Crystals of three elements: elastic constant C12, shear modulus, Debye temperature and volume per atom

Using UPET with PET-OMAD-S, we calculated the elastic constant C12, shear modulus, Debye temperature and volume per atom for 13 crystals of three elements. The table shows what came out.

| crystal | C12 (GPa) | shear modulus (GPa) | elastic Debye temperature (K) | volume per atom (Å³) |
|---|---|---|---|---|
| KHgBr3 (cubic perovskite) | 19.1 | 8.0 | 134.86 | 33.2 |
| Ba5Ge3H (I4/mcm) | 15.8 | 10.5 | 148.94 | 32.1 |
| ZnHg3Te4 (P-4m2) | 24.8 | 14.2 | 144.61 | 32.9 |
| LiAsF6 (R-3) | −1.4 | 15.8 | 309.04 | 12.3 |
| Li6MgCl8 (Fm-3m) | 18.5 | 18.5 | 368.19 | 17.6 |
| ZnSn2Se3 (P-3m1) | 43.5 | 20.7 | 210.38 | 23.4 |
| CaIn2Sn (P4/mmm) | 31.4 | 22.1 | 210.22 | 25.1 |
| ZnHgS2 (P4/mmm) | 63.3 | 32.8 | 264.79 | 18.2 |
| Al4SbAs3 (P-43m) | 46.9 | 34.1 | 339.52 | 24.4 |
| LiNbS2 (P6_3/mmc) | 61.2 | 53.2 | 459.86 | 15.4 |
| YInN2 (R-3m) | 112.9 | 83.9 | 477.36 | 13.4 |
| Nb3Al2W3 (R32) | 130.7 | 86.1 | 361.97 | 16.1 |
| HfMoN2 (P4/mmm) | 311.0 | 136.9 | 515.50 | 10.6 |

As a rule of thumb for this table, the elastic constant C12 is higher in crystals whose shear modulus is higher. LiAsF6 and KHgBr3 go against this. Although LiAsF6 has the higher shear modulus of the two, 15.8 GPa against 8.0 GPa, its elastic constant C12 is lower, −1.4 GPa against 19.1 GPa. The highest elastic constant C12 belongs to HfMoN2 (311.0 GPa). The lowest elastic constant C12 belongs to LiAsF6 (−1.4 GPa).